With PBE in Quantum ESPRESSO 7.5, the minimum direct gap, electron affinity and ionisation energy were calculated for 6 films with (100) faces, and the table collects the results.

```
crystal        crystal structure    film  minimum direct gap (eV)  electron affinity (eV)  ionisation energy (eV)
CdPb2As2(100)             Cmc2_1   9.0 Å                      0.4                     3.9                    4.29
LiP5(100)                 Pna2_1   5.2 Å                      0.7                     3.9                    4.57
Bi2SeO2(100)              I4/mmm   7.9 Å                      1.6                     3.4                    4.93
InAlN2(100)               Pna2_1   5.8 Å                      1.4                     4.1                    5.34
TaInS2O2(100)               Cmmm   6.8 Å                      0.8                     6.4                    7.25
HfO2(100)                 rutile  12.1 Å                      4.1                     3.6                    7.67
```

In the table, the highest ionisation energy belongs to HfO2(100) (7.67 eV) and the lowest ionisation energy to CdPb2As2(100) (4.29 eV). On the whole, the ionisation energy rises with the minimum direct gap, though not in every case. The tendency does not hold for Bi2SeO2(100) and TaInS2O2(100): the minimum direct gap of Bi2SeO2(100) is larger (1.6 eV against 0.8 eV), but its ionisation energy, 4.93 eV, is lower than that of TaInS2O2(100), 7.25 eV.